Formation energy and density of crystals that contain titanium

For 11 crystals that contain titanium, the formation energy and density were calculated with MACE-MPA-0. The calculations were run in MACE 0.3.16, and the results are collected in the table. Unlike the other columns, the mean atomic mass follows directly from the formula.

| crystal | mean atomic mass (u) | formation energy (eV/atom) | density (g/cm³) |
|---|---|---|---|
| TiPbN2 (R-3m) | 70.77 | -0.41 | 8.7 |
| Ti2Pd3 (Cmcm) | 83.00 | -0.60 | 8.7 |
| Ba2TiPbO6 (Pmm2) | 62.57 | -2.51 | 6.9 |
| SrTi2PbO6 (P4/mmm) | 48.65 | -2.87 | 6.5 |
| La2TiFeSe6 (Fm-3m) | 85.54 | -1.11 | 6.2 |
| Ti2TaAl3 (Pmmm) | 59.60 | -0.36 | 6.1 |
| TiCoSi (P-62m) | 44.96 | -0.80 | 5.8 |
| Ti4TaAl9Mo2 (Pmmm) | 50.45 | -0.34 | 5.3 |
| MgTi2ZnO6 (R3) | 28.14 | -2.80 | 4.4 |
| Rb2Ti2Cu2PN3 (Fmm2) | 46.68 | -0.55 | 4.1 |
| TiAl3 (P4/mmm) | 32.20 | -0.19 | 3.3 |

A tendency can be seen for the mean atomic mass to be higher in crystals whose density is higher. TiPbN2 and La2TiFeSe6 go against this. Although the density of TiPbN2 (8.7 g/cm³) is higher than that of La2TiFeSe6 (6.2 g/cm³), a lower mean atomic mass is obtained for TiPbN2: 70.77 u against 85.54 u. The lower density of La2TiFeSe6 compared with TiPbN2 comes from the room its atoms take up: 23.0 Å³ per atom, against 13.5 Å³. Its atoms are heavier, but density is the mean atomic mass over the volume per atom, and here the difference in volume dominates. Likewise, SrTi2PbO6 is found to have a higher density than Ti2TaAl3 (6.5 g/cm³ and 6.1 g/cm³, respectively), yet a mean atomic mass that is lower (48.65 u and 59.60 u). Ti2TaAl3 is less dense than SrTi2PbO6 even though its atoms are heavier. This is because they take up more room, with a volume per atom of 16.3 Å³ against 12.4 Å³. Since density is the mean atomic mass divided by the volume per atom, the larger volume outweighs the heavier atoms. The mean density is 7.4 g/cm³ for the 3 crystals that contain lead and 5.5 g/cm³ for all others.